## A table of change in volume per atom, distance to the site's neighbours and density of states near the Fermi level for point defects in crystals that contain selenium

What follows is a table of 8 point defects in crystals that contain selenium together with their change in volume per atom, distance to the site's neighbours and density of states near the Fermi level. The values are not measured but calculated, using r2SCAN+D3(BJ) as implemented in VASP.

| crystal | crystal structure | defect | change in volume (%) | mean distance to neighbours (Å) | DOS within 0.4 eV of the Fermi level (states/eV per atom) |
|---|---|---|---|---|---|
| ZrPt2Se6 | P-3m1 | I-doped, cell of 36 atoms | 1.56 | 2.74 | 0.27 |
| TiMoSe2S2 | P3m1 | Sb-doped, cell of 24 atoms | 0.91 | 2.95 | 0.31 |
| ZrTiSe4 | P2/m | Bi-doped, cell of 24 atoms | 0.58 | 2.94 | 0.33 |
| ZrHfTa2Se8 | P2/m | 12.5% As | −0.20 | 2.61 | 0.30 |
| TaMoSe4 | P-3m1 | Cl-doped, cell of 36 atoms | −0.58 | 2.53 | 0.30 |
| Ta2Se | P4/nmm | S-doped, cell of 24 atoms | −1.02 | 2.57 | 0.51 |
| In2Sb2Te5Se | Cm | 20% Bi | −1.24 | 3.09 | 0.33 |
| HfTiSe4 | P-3m1 | 25% Cl | −4.57 | 2.61 | 0.43 |

The highest density of states near the Fermi level in the table belongs to S-doped Ta2Se and the lowest to I-doped ZrPt2Se6, the two values being 0.51 states/eV per atom and 0.27 states/eV per atom. The change in volume per atom broadly moves against the density of states near the Fermi level, so that crystals whose density of states near the Fermi level is higher tend to have a change in volume per atom that is smaller.

A departure from this tendency is seen for Bi-doped ZrTiSe4 and Cl-doped TaMoSe4. Of the two, Bi-doped ZrTiSe4 has the higher density of states near the Fermi level, 0.33 states/eV per atom compared with 0.30 states/eV per atom, whereas its change in volume per atom, 0.58 %, is larger than the −0.58 % of Cl-doped TaMoSe4. A mean density of states near the Fermi level of 0.30 states/eV per atom is found for the 3 crystals that contain zirconium, and of 0.38 states/eV per atom for the rest.